### Calculated formation energy and mean nearest-neighbour distance for crystals that contain niobium

Below you'll find the formation energy and mean nearest-neighbour distance of 13 crystals that contain niobium. Everything was calculated in CP2K at the PBE level.

| crystal | structure | formation energy (eV/atom) | mean nearest-neighbour distance (Å) |
|---|---|---|---|
| TiNbAl10 | P312 | -0.1974 | 2.81 |
| Nb3Al3Ru2 | Pmm2 | -0.3265 | 2.67 |
| NbWMoSi6 | Imm2 | -0.4009 | 2.63 |
| TaNbSi2 | Immm | -0.2698 | 2.60 |
| NbPSe4 | Cmmm | -0.1646 | 2.57 |
| Ta3Nb3As2P4 | Pmm2 | -0.8748 | 2.55 |
| Ti2TaNbSi8 | Amm2 | -0.4378 | 2.52 |
| LiNbS3 | R-3c | -0.9083 | 2.44 |
| TaNbW2S8 | Cmm2 | -0.7200 | 2.38 |
| HfNbCN | R3m | -1.2018 | 2.25 |
| NbWCN | P3m1 | -0.6481 | 2.20 |
| Sr2ZrNbO6 | P4/m | -3.0318 | 2.18 |
| Li2TaNbO6 | R3 | -2.6706 | 1.94 |

Roughly speaking, crystals with a larger mean nearest-neighbour distance tend to have a higher formation energy too. It doesn't hold for Nb3Al3Ru2 compared with NbPSe4. Its mean nearest-neighbour distance is larger (2.67 Å against 2.57 Å), yet its formation energy, at -0.3265 eV/atom, is lower than that of NbPSe4, at -0.1646 eV/atom. If you only looked at mean nearest-neighbour distance, you'd call NbWCN (2.20 Å) and Sr2ZrNbO6 (2.18 Å) alike. Their formation energy of -0.6481 eV/atom and -3.0318 eV/atom says otherwise.